**Calculated effective electron mass, mean nearest-neighbour distance and elastic constant C12 for crystals that contain lanthanum**

Each row is one of 17 crystals that contain lanthanum. The columns give effective electron mass, mean nearest-neighbour distance and elastic constant C12. Every value was calculated with PBE, using VASP 6.6.1.

| crystal | structure | electron mass (mₑ) | mean nearest-neighbour distance (Å) | C12 (GPa) |
|---|---|---|---|---|
| LaYO3 | P3m1 | 1.0 | 2.3334 | 131.1 |
| LaYS3 | P3m1 | 0.7 | 2.7942 | 64.7 |
| KLaSn2O6 | Fm-3m | 0.2 | 2.2194 | 80.6 |
| KLaTi2O6 | Fm-3m | 0.6 | 2.1299 | 104.8 |
| La2CdP2Te | P-6m2 | 0.6 | 2.7358 | 33.8 |
| LaAlO3 | cubic perovskite | 0.6 | 2.0632 | 124.8 |
| LaGaO3 | R-3c | 0.5 | 2.0868 | 124.8 |
| LaAl2BiO6 | P4/mmm | 0.4 | 2.0558 | 127.6 |
| KLaHf2O6 | Fm-3m | 3.8 | 2.2349 | 79.4 |
| NaLaPI | P4/mmm | 0.2 | 3.0220 | 43.4 |
| KLaSn2O6 | P4/mmm | 0.2 | 2.2110 | 71.0 |
| LaLuSO2 | P3m1 | 0.5 | 2.2396 | 57.1 |
| LaScAl2O6 | P-3m1 | 0.4 | 1.9471 | 116.1 |
| LaYAl2O6 | P4/mmm | 0.5 | 2.0257 | 127.9 |
| La2CdS4 | spinel | 0.3 | 2.7138 | 42.7 |
| LaYAlGaO6 | R3 | 0.6 | 2.0114 | 129.6 |
| LaH2Cl | P6/mmm | 0.8 | 2.5027 | 26.3 |

The trend is negative. A larger mean nearest-neighbour distance usually comes with a lower elastic constant C12. Compare LaYO3 with LaScAl2O6. The mean nearest-neighbour distance of LaYO3 is larger, at 2.3334 Å against 1.9471 Å. The elastic constant C12 of LaYO3 is higher, at 131.1 GPa against 116.1 GPa. This breaks the trend. Mean elastic constant C12: 106.2 GPa for the 12 crystals that contain oxygen, 42.2 GPa for all others.